Calculated elastic constant C11, shear modulus and maximum zone-centre phonon frequency without LO shift of crystals of space group Fd-3m

Listed below are 14 crystals of space group Fd-3m together with their elastic constant C11, shear modulus and maximum zone-centre phonon frequency without LO shift. All values were calculated with MACE-MPA-0 using MACE.

```
crystal   C11 (GPa)  shear modulus (GPa)  max. phonon at Γ, no LO shift (cm⁻¹)
CdNiO2       280.98                80.44                                497.49
Sn2Sb2O7     258.18                73.60                                693.19
Ta2Ge2O7     237.46                79.64                                856.63
Ta2Hg2O7     230.02                67.32                                848.62
Cd2Bi2O7     179.36                52.66                                664.30
Co3Se4       152.57                37.28                                250.77
NaTe2O6      138.11                49.85                                515.52
AuO2         122.73                31.13                                489.37
Al3Te4        66.06                21.19                                304.33
SnS2          65.88                26.40                                315.56
Si3Sb4        59.61                12.92                                286.01
KFe2S6        54.05                 8.32                                358.51
In3Te4        45.95                 9.42                                141.40
CsAlSe2       28.39                 3.90                                333.50
```

The highest shear modulus in the table is found for CdNiO2 (80.44 GPa), the lowest for CsAlSe2 (3.90 GPa). When the crystals are compared by shear modulus, those with the higher values are mostly found to have a higher elastic constant C11 too. An exception is found for Ta2Ge2O7 and Sn2Sb2O7: the shear modulus of Ta2Ge2O7 is higher (79.64 GPa against 73.60 GPa), yet its elastic constant C11 is lower (237.46 GPa against 258.18 GPa). A mean shear modulus of 62.09 GPa is found for the 7 crystals that contain oxygen, compared with 17.06 GPa for the rest.